**Values of density of states near the Fermi level and substitution energy across gallium-doped crystals that contain carbon**

We ran PBEsol calculations in Quantum ESPRESSO on 11 gallium-doped crystals that contain carbon and collected their density of states near the Fermi level and substitution energy in the table below.

```
crystal    crystal structure                      defect  DOS within 0.4 eV of the Fermi level (states/eV per atom)  substitution energy (eV)
Cr2AlC              P6_3/mmc  Ga-doped, cell of 32 atoms                                                        0.8                       0.1
Ti4AlAsC2              P-6m2  Ga-doped, cell of 32 atoms                                                        0.5                      −0.2
NbWSiC                  Pmm2  Ga-doped, cell of 32 atoms                                                        0.4                       0.4
MoSiC2                  P3m1  Ga-doped, cell of 32 atoms                                                        0.4                       1.6
WSiC2                 P6_3mc  Ga-doped, cell of 32 atoms                                                        0.4                       1.2
NbSiC2                P6_3mc  Ga-doped, cell of 32 atoms                                                        0.4                       0.9
TaNbSi2C4               P3m1  Ga-doped, cell of 32 atoms                                                        0.3                       0.8
TaSi5C6                 P3m1  Ga-doped, cell of 48 atoms                                                        0.2                       1.7
Si2GeSnC2               P3m1  Ga-doped, cell of 24 atoms                                                        0.1                      −0.1
Si3GeC2                 Pmm2  Ga-doped, cell of 24 atoms                                                        0.1                      −0.3
Si5GeSnC5               P3m1  Ga-doped, cell of 36 atoms                                                        0.1                       0.3
```

The highest substitution energy belongs to Ga-doped TaSi5C6, with 1.7 eV, and the lowest substitution energy to Ga-doped Si3GeC2, with −0.3 eV. We see no clear connection between the substitution energy and the density of states near the Fermi level in these crystals. The 3 crystals that contain germanium have a mean substitution energy of 0.0 eV. The others average 0.8 eV. The defects are neutral, and their energies are for atoms exchanged with the pure elements.